For this report, the shear modulus, lattice parameter a and Debye temperature of 11 crystals with the half-Heusler structure were calculated with PBEsol using VASP, and the results are collected in the following table.

```
crystal  shear modulus (GPa)  a (Å)  elastic Debye temperature (K)
ZnGaAu                    11   6.02                            137
InCuPt                    14   5.92                            143
YRuBi                     36   6.57                            230
YbNiSb                    39   6.26                            244
NiCuSi                    20   5.37                            252
MnIrSb                    45   6.03                            256
HfPtSi                    71   6.04                            307
TaRuAs                    71   5.91                            322
NiSiGe                    41   5.54                            358
HfNiGe                    91   5.78                            383
LiMgAs                    37   6.15                            430
```

The two ends of the range of shear modulus are HfNiGe, with the highest shear modulus of 91 GPa, and ZnGaAu, with the lowest shear modulus of 11 GPa. Crystals with a higher shear modulus tend to have a higher Debye temperature as well, although this is a general tendency and not a strict rule. When HfPtSi and LiMgAs are compared, the tendency is reversed: HfPtSi has the higher shear modulus, 71 GPa against 37 GPa, yet its Debye temperature is lower, 307 K against 430 K.